**Table of net spin moment per atom and formation energy for crystals that contain manganese**

For 7 crystals that contain manganese, we calculated the net spin moment per atom and formation energy with rVV10, using the unnamed plane-wave code, and collect the results in the following table.

```
crystal            net moment per atom (μB)  formation energy (eV/atom)
MnSbS3 (R-3)                          0.000                       −0.47
Mn2PBr (P3m1)                         0.049                       −0.18
Mn2PCl (P3m1)                         0.066                       −0.24
VMnP2S6 (C2)                          0.200                       −0.57
Mn2SbPSe6 (R3)                        0.800                       −0.21
MnZnBr2Cl2 (C2/m)                     0.833                       −1.13
MnFePBr (Pmm2)                        0.965                       −0.11
```

For these crystals, the net spin moment per atom and the formation energy appear to vary independently of each other. The formation energy ranges from −1.13 eV/atom for MnZnBr2Cl2 to −0.11 eV/atom for MnFePBr.